Below, the band gaps of 8 crystals of space group Pn-3m are shown. These values were obtained from WC calculations in FLEUR. The crystal structures were relaxed beforehand with PBE. This is a different method. The mean atomic mass is not a result of the calculations. It follows from the formula.

```
crystal     band gap (eV)  mean atomic mass (u)
Hg3Bi2               0.00                203.95
Ag2O                 0.00                 77.25
Cu2O                 0.44                 47.70
Hg3As2               0.00                150.32
V2CoNi3Sn2           0.00                 71.79
Mg3P2                1.00                 26.97
Mg3As2               0.46                 44.55
Mg3Sb2               0.38                 63.29
```

Down one group, with all else kept, the band gap falls step by step: Mg3P2 1.00 eV, Mg3As2 0.46 eV, Mg3Sb2 0.38 eV. When the crystals are compared, a higher mean atomic mass is usually matched by a smaller band gap. Of these crystals, 3 contain magnesium. Their mean band gap is 0.61 eV. For the others, it is 0.09 eV.